For 16 sheets that contain antimony I calculated the minimum direct gap and mean nearest-neighbour distance with PBE, using CP2K, and the following table sets out the results.

```
crystal        minimum direct gap (eV)  mean nearest-neighbour distance (Å)
GeSb2Te3Se                       0.742                               2.9501
InBi2SbTe6                       0.887                               3.0565
InBi2SbSe6                       1.141                               2.8407
ScInSb2Te6                       0.707                               2.9411
Bi4Sb2S9                         0.899                               2.7569
GaIn2Sb3S9                       1.250                               2.5951
SnBiSbSe4                        0.897                               2.9255
InBi2SbS6                        1.339                               2.7040
PbSb2Te2Se2                      0.286                               2.9878
ScInSb2S6                        1.431                               2.5768
ScSbS3                           1.717                               2.6192
InSbTeSe2                        0.248                               2.8858
Sb2As2Te2SeS3                    1.005                               2.5624
SnSb2Te4                         0.845                               3.1027
BiSb3S6                          1.327                               2.6107
SbAsS3                           1.183                               2.6359
```

If we sort the table by minimum direct gap, InSbTeSe2 comes at one end with 0.248 eV and ScSbS3 at the other with 1.717 eV. If I compare two crystals from the table, the one with the larger mean nearest-neighbour distance more often than not has the smaller minimum direct gap. Not every pair fits. For InBi2SbTe6 and InSbTeSe2 the mean nearest-neighbour distance is 3.0565 Å and 2.8858 Å, the minimum direct gap 0.887 eV and 0.248 eV, so InBi2SbTe6 has the larger minimum direct gap in spite of its larger mean nearest-neighbour distance. Of the crystals in the table, 7 contain tellurium. Their mean minimum direct gap is 0.674 eV, against 1.243 eV for the remaining ones.